The table gives density of states near the Fermi level and formation energy of 10 crystals of three elements. These are calculated values, obtained with PBEsol in SIESTA 5.4.2. Unlike the other columns, mean atomic mass is not a calculated value. It is set by the formula.

| crystal | DOS within 0.2 eV of the Fermi level (states/eV per atom) | formation energy (eV/atom) | mean atomic mass (u) |
|---|---|---|---|
| MnFe6Co (Pmm2) | 1.2 | 0.0089 | 56 |
| LaFeO3 (R-3c) | 0.5 | -2.5675 | 49 |
| YPd3B (Pm-3m) | 0.6 | -0.6507 | 84 |
| Hf3TiGe4 (Cmmm) | 0.3 | -0.6134 | 109 |
| Si3Ge2C (P3m1) | 0.1 | 0.3284 | 40 |
| HfTa2N3 (P-3m1) | 0.4 | -1.6063 | 97 |
| HfV2W3 (Cmmm) | 1.0 | 0.0382 | 139 |
| Li2AuBi (F-43m) | 0.1 | -0.4352 | 105 |
| CrWSi4 (C2/m) | 0.1 | -0.4321 | 58 |
| Ti3Nb3Bi2 (R32) | 1.3 | -0.0732 | 105 |

The formation energy of Si3Ge2C is the highest in the set (0.3284 eV/atom). The formation energy of LaFeO3 is the lowest (-2.5675 eV/atom). In this table the density of states near the Fermi level and the formation energy show no clear relation.